### Computed values: mean nearest-neighbour distance and surface energy of films that contain iron

The table below lists the mean nearest-neighbour distance and surface energy of 13 films that contain iron, all calculated with EAM in LAMMPS 22 Jul 2025.

| crystal | crystal structure | film | mean nearest-neighbour distance (Å) | surface energy (J/m²) |
|---|---|---|---|---|
| FePt(110) | P4/mmm | 5.7 Å | 2.5705 | 2.67 |
| Fe2NiCu(110) | P4/mmm | 7.1 Å | 2.4994 | 1.60 |
| FeCo4(100) | C2/m | 10.7 Å | 2.4602 | 2.18 |
| Fe3Ni2Pt(100) | C2/m | 15.3 Å | 2.4944 | 2.14 |
| FeNi2(110) | I4/mmm | 5.3 Å | 2.4909 | 1.76 |
| Fe5Ni2(100) | C2/m | 12.2 Å | 2.4561 | 1.69 |
| FeCo(010) | P2_1/m | 16.0 Å | 2.4302 | 1.78 |
| Fe3Ni2(110) | I4/mmm | 5.3 Å | 2.4958 | 1.66 |
| FeMo2(11-20) | CdI2 type | 8.7 Å | 2.5967 | 2.00 |
| FeNi(11-20) | WC type | 7.6 Å | 2.4575 | 1.88 |
| FeNi3(100) | I4/mmm | 7.0 Å | 2.4330 | 1.82 |
| Fe2CoNi(010) | Cm | 3.8 Å | 2.4420 | 1.95 |
| Fe3Co2Pd(100) | Cmmm | 8.0 Å | 2.4581 | 1.64 |

A first guess might be that mean nearest-neighbour distance and surface energy go together, but in this table they show no clear relation.